## Values of lattice parameter a and c-axis Drude plasma energy across crystals of space group P4mm

Below are calculated lattice parameter a and c-axis Drude plasma energy for 12 crystals of space group P4mm. The method throughout is PBEsol, and the code is VASP 6.6.1. No calculation is needed for the mean atomic mass: it follows from the chemical formula.

```
crystal    mean atomic mass (u)   a (Å)  c-axis Drude plasma energy (eV)
AlCoIrW                   115.5  2.7835                             4.41
NiIrRuGe                  106.2  2.9698                             4.17
HfTaV2Ge2                 101.1  3.6050                             2.86
CoCu2Pt                    95.3  2.6615                             5.23
Co2NiPt                    92.9  2.9293                             5.65
TiCoCuPt                   91.4  3.0968                             1.51
HfV2WN2                    82.0  3.0730                             4.15
TiTaV2Ge2                  79.3  3.5510                             2.99
NbCo2Mo                    76.7  3.0878                             4.50
MnCoNiPd                   69.7  2.6431                             4.90
NiRuSiGe                   65.1  2.9347                             4.07
TiAlCu2                    50.5  2.8927                             5.13
```

- Where the c-axis Drude plasma energy is higher, the lattice parameter a is usually smaller.
- For Co2NiPt and MnCoNiPd the rule breaks down. The c-axis Drude plasma energy is 5.65 eV for Co2NiPt and 4.90 eV for MnCoNiPd, while the lattice parameter a is 2.9293 Å for Co2NiPt and 2.6431 Å for MnCoNiPd, so the lattice parameter a of Co2NiPt is larger.
- If we take only the 3 crystals that contain titanium, the c-axis Drude plasma energy averages 3.21 eV. Over the remaining crystals it averages 4.44 eV.